## Crystals that contain tungsten compared by elastic constant C13, elastic constant C12, refractive index and effective electron mass

Below are the elastic constant C13, elastic constant C12, refractive index and effective electron mass of 6 crystals that contain tungsten. They come from PBE+D3(BJ) calculations in the unnamed plane-wave code.

\begin{tabular}{lrrrrr}
\hline
crystal & structure & C13 (GPa) & C12 (GPa) & long-wavelength refractive index & electron mass (mₑ) \\
\hline
WMoSe4 & P-6m2 & 13.02 & 39.0 & 3.70 & 0.49 \\
WSeS & P-3m1 & 11.79 & 44.0 & 3.52 & 0.50 \\
WSeS & P-6m2 & 11.60 & 44.4 & 3.53 & 0.56 \\
WMoSeS3 & P3m1 & 11.22 & 49.4 & 3.55 & 0.53 \\
WMoS4 & P-6m2 & 10.49 & 54.1 & 3.49 & 0.55 \\
WMo3S8 & P-6m2 & 10.51 & 54.6 & 3.53 & 0.59 \\
\hline
\end{tabular}

Crystals with a higher elastic constant C12 tend to have a larger effective electron mass. WMoSeS3 and WSeS (P-6m2) go against this trend. The elastic constant C12 of WMoSeS3 is higher (49.4 GPa against 44.4 GPa). Yet its effective electron mass is smaller: 0.53 mₑ against 0.56 mₑ.